## Outward shift of the neighbours and gap between filled and empty levels for a set of point defects in crystals that contain tellurium

Below are 8 point defects in crystals that contain tellurium with their outward shift of the neighbours and gap between filled and empty levels. I computed every value in the unnamed code at the HSE06 level.

```
crystal	crystal structure	defect	mean outward shift of neighbours (Å)	gap between filled and empty levels (eV)
Zn3CdHg3Te7	R3m	Hg-on-Zn antisite (site 3 of 3), cell of 42 atoms	0.133	0.693
MgGaInTe4	I-4	In-on-Ga antisite, cell of 35 atoms	0.155	2.137
SiTe2	–	Te vacancy (site 2 of 2), sheet, cell of 23 atoms	-0.018	2.196
Mg3Cd3Te2S4	Pm	Cd-on-Mg antisite (site 1 of 3), cell of 48 atoms	0.076	1.801
ZnCd4Te4Se	I-4m2	Cd-on-Te antisite (next to 2 Cd and 2 Zn), cell of 30 atoms	-0.002	0.686
Zn7Te4S3	Imm2	S vacancy (site 1 of 2), cell of 27 atoms	-0.090	1.513
LaBiTeO2	I4mm	Bi-on-La antisite, cell of 25 atoms	-0.050	1.399
Pb6Te2Se3S	C2/m	Se-on-Pb antisite (site 2 of 2), cell of 36 atoms	0.047	0.992
```

I could not find a clear link between the outward shift of the neighbours and the gap between filled and empty levels in these data.